Using LDA as implemented in GPAW, we computed the band gaps of 12 crystals of space group P4/mmm, and the table shows them side by side. All geometries had first been relaxed with HSE06, a different method from the one used here. Mean atomic masses are fixed by the formula alone and are not outputs of the calculations.

| crystal | band gap (eV) | mean atomic mass (u) |
|---|---|---|
| KNaNb2O6 | 1.550 | 34.39 |
| Ba3ZnN2O | 0.292 | 74.48 |
| MgScNO | 0.767 | 24.82 |
| YMgNO | 0.990 | 35.80 |
| ScAlN2 | 0.587 | 24.99 |
| Ba2HfTiO6 | 1.798 | 59.70 |
| KMg4As2P | 1.138 | 39.64 |
| LaLuAl2O6 | 3.163 | 46.38 |
| KNaTa2O6 | 2.110 | 52.00 |
| Ba2ZrTiO6 | 1.799 | 50.97 |
| CsRbPb2Br6 | 1.504 | 111.22 |
| LuMgNO | 0.804 | 57.32 |

At the top stands LaLuAl2O6, whose band gap of 3.163 eV is the largest in the table. At the other end lies Ba3ZnN2O, at 0.292 eV. There is no obvious trend linking band gap to mean atomic mass among these crystals. Those that contain nitrogen, 5 in all, reach a mean band gap of 0.688 eV, while the remaining crystals average 1.866 eV.

LDA tends to give band gaps that are smaller than the measured values. Not all of these crystals are known to be makeable. Calculations like these cannot settle that, and some of the crystals exist only on paper.